# Crystals that contain oxygen: Debye temperature, longitudinal speed of sound and formation energy

The table lists the Debye temperature, longitudinal speed of sound and formation energy of 6 crystals that contain oxygen. All values were calculated with r2SCAN+D4 in the unnamed plane-wave code.

\begin{tabular}{lrrrr}
\hline
crystal & structure & elastic Debye temperature (K) & longitudinal speed of sound (km/s) & formation energy (eV/atom) \\
\hline
LuGaO3 & R-3 & 431 & 5.851 & -2.9415 \\
Al2GaInO6 & R3 & 685 & 8.079 & -2.6271 \\
Zn2AlGa2InO8 & C2/m & 571 & 7.079 & -2.1797 \\
InCuO2 & P6\_3/mmc & 348 & 5.513 & -1.3509 \\
CsSe2O6 & Fd-3m & 586 & 6.934 & -0.7745 \\
CsS2O6 & R-3m & 649 & 7.494 & -0.7570 \\
\hline
\end{tabular}

Sorting by longitudinal speed of sound roughly sorts the crystals by Debye temperature as well. Where the longitudinal speed of sound is higher, the Debye temperature is usually higher. An example against the trend is Zn2AlGa2InO8. Its longitudinal speed of sound of 7.079 km/s exceeds the 6.934 km/s of CsSe2O6. Its Debye temperature of 571 K is nonetheless lower than that of CsSe2O6, which is 586 K. Of all crystals listed, Al2GaInO6 has the highest longitudinal speed of sound (8.079 km/s). InCuO2 has the lowest longitudinal speed of sound (5.513 km/s).